## Crystals of space group P6_3/mmc that contain phosphorus: volume per atom and density

Here you will find 7 crystals of space group P6_3/mmc that contain phosphorus, each with its volume per atom and density as calculated in VASP 6.6.1 at the r2SCAN level.

| crystal | volume per atom (Å³) | density (g/cm³) |
|---|---|---|
| CaGa2P2 | 20.9 | 3.8 |
| CaCuP | 18.4 | 4.1 |
| KSnP | 31.6 | 3.3 |
| Na3P | 22.9 | 1.8 |
| Li3P | 14.5 | 1.5 |
| ReP2 | 15.7 | 8.8 |
| K3P | 35.0 | 1.8 |

- Knowing the volume per atom of a crystal in this table tells you little about its density.
- Mean atomic mass divided by volume per atom gives the density. In practice the mass is in u and the volume in Å³, and the ratio is multiplied by 1.6605 to express the density in g/cm³.
- Of all the crystals listed, ReP2 comes out with the highest density (8.8 g/cm³), while Li3P has the lowest (1.5 g/cm³).